## Transverse speed of sound, elastic constant C44 and density computed for crystals that contain cadmium

We used SevenNet 0.13.0 with SevenNet-l3i5 to calculate the transverse speed of sound, elastic constant C44 and density of 13 crystals that contain cadmium, and the table summarizes what came out.

```json
[
  {"crystal": "CdTe (wurtzite)", "transverse speed of sound (km/s)": 1.434, "C44 (GPa)": 10.1, "density (g/cm³)": 5.5},
  {"crystal": "Be2Cd3Te5 (R3m)", "transverse speed of sound (km/s)": 1.649, "C44 (GPa)": 13.1, "density (g/cm³)": 5.3},
  {"crystal": "Zn2Cd2SeS3 (P3m1)", "transverse speed of sound (km/s)": 1.939, "C44 (GPa)": 14.8, "density (g/cm³)": 4.6},
  {"crystal": "ZrCdCu2Se4 (I-42m)", "transverse speed of sound (km/s)": 1.447, "C44 (GPa)": 15.8, "density (g/cm³)": 5.3},
  {"crystal": "YCd4SbO4 (P4/mmm)", "transverse speed of sound (km/s)": 1.819, "C44 (GPa)": 17.6, "density (g/cm³)": 6.4},
  {"crystal": "CdHg4Te4Se (I-4)", "transverse speed of sound (km/s)": 1.306, "C44 (GPa)": 17.7, "density (g/cm³)": 7.0},
  {"crystal": "CdFeIrPb (P4mm)", "transverse speed of sound (km/s)": 1.144, "C44 (GPa)": 18.6, "density (g/cm³)": 13.2},
  {"crystal": "ZnCd2Se2S (I-4m2)", "transverse speed of sound (km/s)": 1.821, "C44 (GPa)": 23.3, "density (g/cm³)": 5.0},
  {"crystal": "MgZn3Cd2O6 (R3)", "transverse speed of sound (km/s)": 2.382, "C44 (GPa)": 27.6, "density (g/cm³)": 5.4},
  {"crystal": "In2CdGeO6 (P-6m2)", "transverse speed of sound (km/s)": 2.213, "C44 (GPa)": 36.9, "density (g/cm³)": 6.3},
  {"crystal": "Zn3CdO4 (P-43m)", "transverse speed of sound (km/s)": 2.304, "C44 (GPa)": 49.1, "density (g/cm³)": 5.7},
  {"crystal": "CdFe5O8 (F-43m)", "transverse speed of sound (km/s)": 2.807, "C44 (GPa)": 63.3, "density (g/cm³)": 5.2},
  {"crystal": "Mg4CdO5 (I4/mmm)", "transverse speed of sound (km/s)": 4.190, "C44 (GPa)": 84.1, "density (g/cm³)": 4.5}
]
```

The transverse speed of sound is highest for Mg4CdO5 (4.190 km/s) and lowest for CdFeIrPb (1.144 km/s). As a rule, though not in every case, the crystals with a higher elastic constant C44 are also those with a higher transverse speed of sound. A counterexample is CdFeIrPb, whose elastic constant C44 (18.6 GPa) is higher than that of Be2Cd3Te5 (13.1 GPa) but whose transverse speed of sound (1.144 km/s) is lower than the value for Be2Cd3Te5 (1.649 km/s). The mean transverse speed of sound is 2.619 km/s among the 6 crystals that contain oxygen and 1.534 km/s among those that do not.